## The density of states near the Fermi level, mean nearest-neighbour distance and band gap of crystals of three elements

For 9 crystals of three elements, the density of states near the Fermi level, mean nearest-neighbour distance and band gap given below were calculated with PW91 using ABINIT 10.8.3.

```
crystal     structure  DOS within 0.2 eV of the Fermi level (states/eV per atom)  mean nearest-neighbour distance (Å)  band gap (eV)
AlAgTe2         P-3m1                                                       0.17                                2.898           0.00
LuAuSn   half-Heusler                                                       0.08                                2.882           0.00
MgCuBi   half-Heusler                                                       0.20                                2.785           0.00
MgCuSb   half-Heusler                                                       0.15                                2.704           0.00
MgCuSn   half-Heusler                                                       0.35                                2.702           0.00
TiWSi2          P-6m2                                                       0.46                                2.593           0.00
TiMoSi2         P-6m2                                                       0.50                                2.584           0.00
WSiC2             R3m                                                       0.39                                1.938           0.00
MoSiC2            R3m                                                       0.40                                1.935           0.00
```

- A larger mean nearest-neighbour distance tends to go with a lower density of states near the Fermi level, although not in every case.
- One departure from the trend concerns TiWSi2 and WSiC2. The mean nearest-neighbour distance is 2.593 Å for TiWSi2 and 1.938 Å for WSiC2, while the density of states near the Fermi level is 0.46 states/eV per atom and 0.39 states/eV per atom respectively, so the density of states near the Fermi level of TiWSi2 is higher.
- The mean nearest-neighbour distance ranges from 1.935 Å for MoSiC2 to 2.898 Å for AlAgTe2.
- The mean nearest-neighbour distance hardly distinguishes MgCuSb from MgCuSn, at 2.704 Å and 2.702 Å, whereas the density of states near the Fermi level differs clearly: 0.15 states/eV per atom against 0.35 states/eV per atom.